Below are volume per atom and minimum direct gap for 21 crystals of space group I-4m2. They come from calculations with LAK, carried out in VASP 6.6.1. The mean atomic mass is not a calculated result. It follows directly from the formula.

| crystal | volume per atom (Å³) | minimum direct gap (eV) | mean atomic mass (u) |
|---|---|---|---|
| Y2AsPO8 | 12.8 | 5.210 | 34 |
| YTaGe2O8 | 12.1 | 4.433 | 45 |
| Ga3B2N5 | 9.2 | 3.567 | 30 |
| Mg5Te3Se2 | 31.2 | 2.858 | 66 |
| MgScS2I | 27.4 | 2.601 | 52 |
| MgScSe2I | 30.5 | 2.414 | 71 |
| Al5AsP4 | 21.3 | 2.391 | 33 |
| Ga2InB2N5 | 9.9 | 2.177 | 35 |
| Ga4InP5 | 22.1 | 2.085 | 55 |
| Al2GaAs3 | 23.7 | 1.978 | 58 |
| ZrHfS4 | 24.8 | 1.725 | 66 |
| Y2ScInN4 | 13.8 | 1.434 | 49 |
| Al2BAs3 | 20.3 | 1.411 | 48 |
| Lu2ScInN4 | 13.1 | 1.301 | 71 |
| Ga5As4P | 23.3 | 1.269 | 68 |
| In5AsP4 | 27.3 | 1.072 | 77 |
| AlIn2As3 | 27.7 | 0.917 | 80 |
| Si9Sn | 21.8 | 0.795 | 37 |
| Ga2InB2As5 | 20.7 | 0.637 | 65 |
| In3As2P | 28.8 | 0.574 | 88 |
| In2CuPSe2 | 26.2 | 0.251 | 80 |

Of all entries, Mg5Te3Se2 shows the largest volume per atom (31.2 Å³) and Ga3B2N5 the smallest (9.2 Å³). Broadly, a higher mean atomic mass comes with a larger volume per atom in this table, although the pattern is not strict. Lu2ScInN4 and MgScS2I go against this tendency. Lu2ScInN4 has the higher mean atomic mass (71 u against 52 u), yet its volume per atom is smaller (13.1 Å³ against 27.4 Å³). A further exception is In2CuPSe2 compared with Mg5Te3Se2. Although In2CuPSe2 has a higher mean atomic mass (80 u versus 66 u), its volume per atom of 26.2 Å³ is smaller than the 31.2 Å³ found for Mg5Te3Se2.

Calculations of this kind do not show whether all of these crystals can be made. Some of them exist only on paper.